# Distance to the site's neighbours, substitution energy and density of states near the Fermi level across cobalt-doped crystals

The distance to the site's neighbours, substitution energy and density of states near the Fermi level of 12 cobalt-doped crystals were calculated with PBEsol in the unnamed code and are gathered in the table that follows.

<table>
<tr><th>crystal</th><th>crystal structure</th><th>defect</th><th>mean distance to neighbours (Å)</th><th>substitution energy (eV)</th><th>DOS within 0.4 eV of the Fermi level (states/eV per atom)</th></tr>
<tr><td>Rh3Si2</td><td>P-3m1</td><td>Co-doped, cell of 30 atoms</td><td>2.6121</td><td>0.8</td><td>0.25</td></tr>
<tr><td>BaFeO3</td><td>P6_3/mmc</td><td>Co-doped, cell of 30 atoms</td><td>1.8939</td><td>1.2</td><td>0.30</td></tr>
<tr><td>Cd3Pd</td><td>Cu3Au type</td><td>Co-doped, cell of 32 atoms</td><td>2.9016</td><td>1.9</td><td>0.40</td></tr>
<tr><td>PdPtTe4</td><td>P2/m</td><td>Co-doped, cell of 24 atoms</td><td>2.5426</td><td>0.5</td><td>0.42</td></tr>
<tr><td>WN</td><td>WC type</td><td>Co-doped, cell of 36 atoms</td><td>2.2450</td><td>−1.0</td><td>0.45</td></tr>
<tr><td>In3Ag</td><td>P6_3/mmc</td><td>Co-doped, cell of 24 atoms</td><td>2.7572</td><td>0.9</td><td>0.48</td></tr>
<tr><td>Cr2FeS4</td><td>spinel</td><td>Co-doped, cell of 28 atoms</td><td>2.2788</td><td>0.7</td><td>0.57</td></tr>
<tr><td>TiPt3</td><td>Cu3Au type</td><td>Co-doped, cell of 32 atoms</td><td>2.6988</td><td>0.5</td><td>0.63</td></tr>
<tr><td>NiTe</td><td>NiAs type</td><td>Co-doped, +0.5% biaxial strain in the (0001) plane, cell of 32 atoms</td><td>2.6063</td><td>0.2</td><td>0.64</td></tr>
<tr><td>FeNi</td><td>P4/mmm</td><td>Co-doped, cell of 32 atoms</td><td>2.4664</td><td>0.0</td><td>0.83</td></tr>
<tr><td>Mn2Al</td><td>I4/mmm</td><td>Co-doped, cell of 27 atoms</td><td>2.4219</td><td>0.3</td><td>0.84</td></tr>
<tr><td>NbRu3</td><td>P4/mmm</td><td>Co-doped, −1.6% biaxial strain in the (001) plane, cell of 32 atoms</td><td>2.6770</td><td>−0.1</td><td>1.07</td></tr>
</table>

At 1.9 eV, the substitution energy of Co-doped Cd3Pd is the highest listed, whereas that of Co-doped WN, at −1.0 eV, is the lowest. On the whole, the density of states near the Fermi level runs against the substitution energy. Where the substitution energy is higher, the density of states near the Fermi level is usually lower. Not every pair follows it, however. For Co-doped Mn2Al the substitution energy is 0.3 eV and for Co-doped WN it is −1.0 eV, so Co-doped Mn2Al has the higher substitution energy, but its density of states near the Fermi level of 0.84 states/eV per atom is higher than the 0.45 states/eV per atom found for Co-doped WN. The energies listed are for neutral defects, with atoms exchanged against the pure elements.